# Calculated effective electron mass, volume per atom, effective hole mass and minimum direct gap of crystals that contain hafnium

We start with 15 crystals that contain hafnium. Their effective electron mass, volume per atom, effective hole mass and minimum direct gap were calculated with rev-vdW-DF2 in CP2K, and the table shows the results.

| crystal | electron mass (mₑ) | volume per atom (Å³) | hole mass (mₑ) | minimum direct gap (eV) |
|---|---|---|---|---|
| HfO2 (I4_1/amd) | 0.60 | 13.753 | 1.764 | 4.739 |
| HfO2 (Pca2_1) | 1.79 | 10.936 | 1.794 | 4.598 |
| Hf3GeO8 (Cmmm) | 0.55 | 11.709 | 1.910 | 2.350 |
| HfSnS4 (P-3m1) | 0.45 | 22.628 | 0.751 | 1.604 |
| ZrHf2S6 (P-3m1) | 0.60 | 21.684 | 0.649 | 1.489 |
| Hf4Se7S (P3m1) | 0.46 | 24.827 | 0.270 | 1.254 |
| HfSiC2 (P3m1) | 0.77 | 13.143 | 1.081 | 1.242 |
| HfGe5N8 (I-4) | 0.20 | 12.329 | 1.066 | 1.186 |
| HfSiGe4N8 (C2/m) | 0.17 | 10.627 | 0.398 | 0.855 |
| HfSn2Se3S3 (P3m1) | 0.46 | 24.498 | 0.279 | 0.826 |
| HfS2 (P4_2/nmc) | 0.46 | 20.123 | 0.389 | 0.810 |
| HfPtSe2S2 (P2/m) | 0.42 | 22.011 | 0.525 | 0.694 |
| HfGe5N8 (R-3m) | 0.13 | 10.989 | 0.309 | 0.673 |
| Hf2GeN4 (R3m) | 0.16 | 12.319 | 0.870 | 0.623 |
| HfTiS4 (P3m1) | 0.94 | 20.887 | 0.228 | 0.504 |

HfO2 (I4_1/amd) stands out with the largest minimum direct gap in the table (4.739 eV), while the smallest minimum direct gap belongs to HfTiS4 (0.504 eV). As a rule, though not without exceptions, the crystals whose effective hole mass is larger also have a larger minimum direct gap. Not every pair follows this pattern. Compare Hf2GeN4 and Hf4Se7S: Hf2GeN4 has the larger effective hole mass, 0.870 mₑ to 0.270 mₑ, and still its minimum direct gap, 0.623 eV, is smaller than the 1.254 eV of Hf4Se7S.